The calculations cover 10 crystals that contain palladium. They were run with HSE06 in the unnamed plane-wave code. The table collects the resulting formation energy, elastic constant C11 and transverse speed of sound.

| crystal | formation energy (eV/atom) | C11 (GPa) | transverse speed of sound (km/s) |
|---|---|---|---|
| In4CoPd (P4/mmm) | -0.12 | 138.22 | 2.063 |
| Ta3Pd (Pm-3n) | -0.21 | 435.37 | 2.529 |
| TiPd7 (Fm-3m) | -0.41 | 229.24 | 2.435 |
| NiPd2Sn (P4/mmm) | -0.47 | 236.19 | 2.474 |
| In2Pd (antifluorite) | -0.54 | 119.78 | 1.773 |
| SrCuPdGe2 (I-4m2) | -0.57 | 144.61 | 2.319 |
| SrPdGe3 (I4mm) | -0.59 | 97.79 | 2.043 |
| Zr3Al3Cu2Pd (P-62m) | -0.63 | 217.68 | 3.392 |
| Sr2ZrPdO6 (Fm-3m) | -2.43 | 367.33 | 4.062 |
| Ba2ZrPdO6 (Fm-3m) | -2.43 | 329.55 | 3.838 |

Ta3Pd has the highest elastic constant C11 here, 435.37 GPa. SrPdGe3 has the lowest, 97.79 GPa. Crystals with a higher elastic constant C11 mostly have a higher transverse speed of sound as well. This is a tendency, not a strict rule. An exception appears with Ta3Pd and Ba2ZrPdO6. Of the two, Ta3Pd has the higher elastic constant C11: 435.37 GPa versus 329.55 GPa. Its transverse speed of sound, however, is lower: 2.529 km/s versus 3.838 km/s. Split the table into two groups. The 3 crystals that contain zirconium average 304.85 GPa in elastic constant C11. The rest average 200.17 GPa.